**Density of states near the Fermi level and work function across a set of films with (111) faces**

For 6 films with (111) faces, we calculated the density of states near the Fermi level and work function with PBEsol in VASP, and the results are listed in the table.

```
crystal         crystal structure                     film  DOS within 0.2 eV of the Fermi level (states/eV per atom)  work function (eV)
Ac3La(111)                      –   9 Å, Ac at the surface                                                        1.9                3.09
V(111)                          –    8 Å, V at the surface                                                        1.5                3.83
Ta(111)                         –  13 Å, Ta at the surface                                                        1.3                3.86
Nb5Zn6Cd9(111)                  –  12 Å, Zn at the surface                                                        0.8                3.91
Zr(111)                       fcc                    7.7 Å                                                        1.7                4.44
Rb2SbCl6(111)               Fm-3m                   11.7 Å                                                        0.4                5.20
```

Here density of states near the Fermi level and work function tend to go in opposite directions: where the density of states near the Fermi level is higher, the work function is mostly smaller. A counterexample is Zr(111), which has a higher density of states near the Fermi level than Ta(111) (1.7 states/eV per atom against 1.3 states/eV per atom) and still a work function that is larger (4.44 eV against 3.86 eV). If we sort the table by work function, Rb2SbCl6(111) comes out on top with 5.20 eV and Ac3La(111) at the bottom with 3.09 eV.